Data set of films that contain gallium with electron affinity, band gap and ionisation energy

With r2SCAN in the unnamed plane-wave code, the electron affinity, band gap and ionisation energy were calculated for 11 films that contain gallium. The table collects the results. The geometries come from an earlier relaxation with PBEsol.

\begin{tabular}{lrrrrr}
\hline
crystal & crystal structure & film & electron affinity (eV) & band gap (eV) & ionisation energy (eV) \\
\hline
Al3Ga2SbAs4(11-20) & R3m & 6.1 Å & 4.937 & 0.4 & 5.3 \\
Ga2AsN(11-20) & R3m & 5.4 Å & 4.505 & 0.6 & 5.1 \\
GaAlAs2(11-20) & R3m & 10.0 Å & 4.354 & 1.0 & 5.4 \\
Ga5InP6(010) & Cm & 11.7 Å & 4.282 & 1.3 & 5.6 \\
Ga2AsP(110) & I-42d & 17.7 Å & 4.129 & 1.2 & 5.3 \\
GaInAsP(010) & Cm & 10.2 Å & 4.129 & 1.2 & 5.3 \\
Ga3InSbAs3(010) & Cm & 10.4 Å & 4.123 & 0.9 & 5.0 \\
Al3Ga2Sb5(100) & C2 & 19.4 Å & 4.067 & 0.6 & 4.7 \\
Ga3InSb2AsP(010) & Cm & 8.4 Å & 3.906 & 1.1 & 5.0 \\
GaN(10-10) & wurtzite & 8.3 Å & 3.870 & 2.0 & 5.9 \\
GaInAs2(11-20) & R3m & 4.2 Å & 3.505 & 1.9 & 5.4 \\
\hline
\end{tabular}

As a tendency, ionisation energy and band gap rise together. Entries with a higher ionisation energy generally show a larger band gap. One exception is Al3Ga2SbAs4(11-20): its ionisation energy is higher than that of Ga3InSb2AsP(010) (5.3 eV against 5.0 eV), yet its band gap is smaller, at 0.4 eV against 1.1 eV.

Likewise, GaAlAs2(11-20) has a higher ionisation energy than Ga2AsP(110) (5.4 eV and 5.3 eV, respectively), while its band gap is smaller than that of Ga2AsP(110) (1.0 eV against 1.2 eV). The highest ionisation energy in the table belongs to GaN(10-10), at 5.9 eV, and the lowest to Al3Ga2Sb5(100), at 4.7 eV.